Listed here are bulk modulus, lattice parameter a and longitudinal speed of sound for 8 crystals with the rock-salt structure that contain nitrogen. They were obtained from calculations with VASP 6.6.1 at the AM05 level.

```
crystal	bulk modulus (GPa)	a (Å)	longitudinal speed of sound (km/s)
AlN	263.46	4.042	11.8
NbN	334.47	4.406	7.8
ScN	211.74	4.473	9.9
HfN	293.48	4.485	6.1
TiN	303.21	4.207	10.1
InN	177.69	4.647	6.1
LaN	127.68	5.253	5.6
ZrN	269.65	4.550	8.1
```

The lattice parameter a ranges from 4.042 Å for AlN to 5.253 Å for LaN. There is a tendency for the lattice parameter a to be smaller in crystals whose longitudinal speed of sound is higher, with some exceptions. ScN and NbN do not follow this tendency. ScN has the higher longitudinal speed of sound (9.9 km/s against 7.8 km/s), but its lattice parameter a (4.473 Å) is larger than that of NbN (4.406 Å).